**Data set of films with (11-20) faces: electron affinity and minimum direct gap**

For 13 films with (11-20) faces we calculated the electron affinity and minimum direct gap with PW91, using SIESTA, and collected the results in the table below. The atomic positions and cell shapes were taken from a prior relaxation with PBE.

| crystal | crystal structure | film | electron affinity (eV) | minimum direct gap (eV) |
|---|---|---|---|---|
| Al2BAs3(11-20) | P3m1 | 5.8 Å | 4.261 | 0.2 |
| InBPN(11-20) | P3m1 | 5.1 Å | 4.530 | 0.6 |
| AlInCdO4(11-20) | R3m | 5.0 Å | 4.708 | 0.9 |
| Sc3Al2BN6(11-20) | – | 9 Å, B at the surface | 2.720 | 1.2 |
| ZnSiN2(11-20) | R3m | 7.7 Å | 4.158 | 1.3 |
| SrCaTeS(11-20) | R3m | 6.6 Å | 2.304 | 1.3 |
| ScAlN2(11-20) | – | 9 Å, Al at the surface | 2.718 | 1.4 |
| Al3GaInAs5(11-20) | R3m | 4.1 Å | 3.506 | 2.0 |
| Cd5Te2Se2S(11-20) | R3m | 4.5 Å | 3.569 | 2.2 |
| AlBN2(11-20) | P3m1 | 5.7 Å | 2.749 | 2.4 |
| MgZn2SeS2(11-20) | P3m1 | 4.0 Å | 2.936 | 3.1 |
| CaHCl(11-20) | P6_3/mmc | 7.7 Å | 1.378 | 3.5 |
| NaHClF(11-20) | R3m | 4.1 Å | 1.734 | 5.7 |

The largest minimum direct gap here is that of NaHClF(11-20), 5.7 eV, and the smallest is that of Al2BAs3(11-20), 0.2 eV. As a rule, the electron affinity is smaller where the minimum direct gap is larger. This is a tendency, not a strict law. Cd5Te2Se2S(11-20) and Sc3Al2BN6(11-20) go against this tendency. Cd5Te2Se2S(11-20) has the larger minimum direct gap of the two (2.2 eV against 1.2 eV), yet its electron affinity (3.569 eV) is larger than that of Sc3Al2BN6(11-20) (2.720 eV). MgZn2SeS2(11-20) and SrCaTeS(11-20) also go against the tendency. The minimum direct gap of MgZn2SeS2(11-20) is 3.1 eV and that of SrCaTeS(11-20) is 1.3 eV, while their electron affinities are 2.936 eV and 2.304 eV, so the electron affinity of MgZn2SeS2(11-20) is larger. If you separate the 4 crystals that contain boron from the others, their mean minimum direct gap is 1.1 eV, against 2.4 eV for the remainder.